## Computed Poisson's ratio, shear modulus and density across crystals that contain molybdenum

We ran SevenNet-0 calculations in SevenNet for 18 crystals that contain molybdenum. The table gives the resulting Poisson's ratio, shear modulus and density for each of them.

| crystal | structure | Poisson's ratio | shear modulus (GPa) | density (g/cm³) |
|---|---|---|---|---|
| VMo7N8 | P3m1 | 0.3362 | 128.50 | 8.570 |
| TaMoN2 | Imm2 | 0.3510 | 105.37 | 11.720 |
| ZrHf3WMoN6 | R3 | 0.3238 | 101.00 | 12.202 |
| W2MoN3 | Imm2 | 0.3744 | 97.39 | 13.471 |
| AlPtMo6 | Pm-3 | 0.3494 | 85.76 | 10.591 |
| ReMoO6 | P4mm | 0.2829 | 76.51 | 5.535 |
| NbIr6Mo | P-6m2 | 0.3877 | 74.43 | 18.564 |
| HfVMoC2 | R3m | 0.3620 | 74.16 | 9.414 |
| Ta2NbMoO8 | P-1 | 0.3584 | 62.35 | 7.582 |
| ZrMo3N4 | P-6m2 | 0.4153 | 53.05 | 8.405 |
| Mo2SiC | Pmn2_1 | 0.3947 | 46.99 | 7.450 |
| ZrHfW3Mo | R3m | 0.4018 | 44.49 | 13.658 |
| ZrHfWMo3 | R3m | 0.4104 | 38.09 | 11.146 |
| AgMo7 | Im-3m | 0.4309 | 31.79 | 10.113 |
| TiRu2MoSi2 | Pmc2_1 | 0.4246 | 31.31 | 7.757 |
| AlCu2Mo | F-43m | 0.4473 | 18.48 | 7.681 |
| ZrTaMo | Cmmm | 0.4449 | 17.30 | 10.894 |
| WMo | CsCl type | 0.4713 | 16.44 | 14.458 |

- The highest shear modulus belongs to VMo7N8 and the lowest shear modulus to WMo, with 128.50 GPa and 16.44 GPa respectively.
- As a rule, though not without exceptions, a crystal with a higher Poisson's ratio in this table has a lower shear modulus.
- Not every crystal fits, though. TaMoN2 has a Poisson's ratio of 0.3510 against 0.2829 for ReMoO6, but its shear modulus, at 105.37 GPa, is higher than the 76.51 GPa of ReMoO6.
- W2MoN3 and Ta2NbMoO8 break the pattern as well: W2MoN3 has the higher Poisson's ratio (0.3744 against 0.3584), yet its shear modulus is higher than that of Ta2NbMoO8 (97.39 GPa against 62.35 GPa).